**Table of net spin moment per atom and Fermi velocity for crystals that contain aluminium**

For 6 crystals that contain aluminium, the net spin moment per atom and Fermi velocity were computed with LDA using FLEUR, and the results are collected in the following table. The geometries were taken from an earlier relaxation with PBE. The mean atomic mass listed for each crystal is fixed by its formula rather than computed.

```json
[
  {"crystal": "AlFeNiPt", "structure": "F-43m", "net moment per atom (μB)": 0.80, "mean atomic mass (u)": 84.2, "mean Fermi velocity (×10⁵ m/s)": 2.5},
  {"crystal": "AlCoAg", "structure": "P3m1", "net moment per atom (μB)": 0.30, "mean atomic mass (u)": 64.6, "mean Fermi velocity (×10⁵ m/s)": 3.1},
  {"crystal": "AlFeNiAg", "structure": "F-43m", "net moment per atom (μB)": 0.75, "mean atomic mass (u)": 62.3, "mean Fermi velocity (×10⁵ m/s)": 2.9},
  {"crystal": "AlCoRu", "structure": "I4mm", "net moment per atom (μB)": 0.60, "mean atomic mass (u)": 62.3, "mean Fermi velocity (×10⁵ m/s)": 2.3},
  {"crystal": "Al2CoCu", "structure": "P4/mmm", "net moment per atom (μB)": 0.00, "mean atomic mass (u)": 44.1, "mean Fermi velocity (×10⁵ m/s)": 4.3},
  {"crystal": "Al2CoNi", "structure": "P4/mmm", "net moment per atom (μB)": 0.00, "mean atomic mass (u)": 42.9, "mean Fermi velocity (×10⁵ m/s)": 3.3}
]
```

In general, the net spin moment per atom is smaller where the Fermi velocity is higher. Compare AlFeNiPt and AlCoRu: the Fermi velocity is higher for AlFeNiPt (2.5 ×10⁵ m/s against 2.3 ×10⁵ m/s), whereas the net spin moment per atom of AlFeNiPt is larger (0.80 μB against 0.60 μB). This does not follow the tendency.